Each row is one of 8 films that contain nitrogen, and the columns give the mean nearest-neighbour distance and surface energy. The numbers are calculated, using MACE-MPA-0 as implemented in MACE 0.3.16.

| crystal | crystal structure | film | mean nearest-neighbour distance (Å) | surface energy (J/m²) |
|---|---|---|---|---|
| TaN(10-10) | P-62m | 15.0 Å | 2.021 | 2.7 |
| TiMoN2(11-20) | P-6m2 | 5.7 Å | 2.028 | 2.2 |
| Ti4C3N(11-20) | R-3m | 7.6 Å | 2.065 | 3.3 |
| CeHfN2(110) | P4/mmm | 9.5 Å | 2.287 | 0.8 |
| Hf4N3(100) | I4/mmm | 9.0 Å | 2.195 | 1.6 |
| Sc2GaInN4(110) | P4/mmm | 6.7 Å | 2.151 | 1.0 |
| LaLuN2(110) | P4/mmm | 7.5 Å | 2.370 | 0.5 |
| TiN(110) | rock salt | 4.5 Å | 2.067 | 2.8 |

The surface energy is highest for Ti4C3N(11-20) (3.3 J/m²) and lowest for LaLuN2(110) (0.5 J/m²). The surface energy and the mean nearest-neighbour distance mostly pull in opposite directions here. Where the surface energy is higher, the mean nearest-neighbour distance is usually smaller. One pair that breaks the pattern is Ti4C3N(11-20) and TaN(10-10). The surface energy of Ti4C3N(11-20) is 3.3 J/m² and that of TaN(10-10) is 2.7 J/m², yet the mean nearest-neighbour distance of Ti4C3N(11-20), 2.065 Å, is larger than the 2.021 Å of TaN(10-10). Group the crystals into those that contain titanium, 3 of them, and the others. The mean surface energy is 2.8 J/m² for the first group and 1.3 J/m² for the second.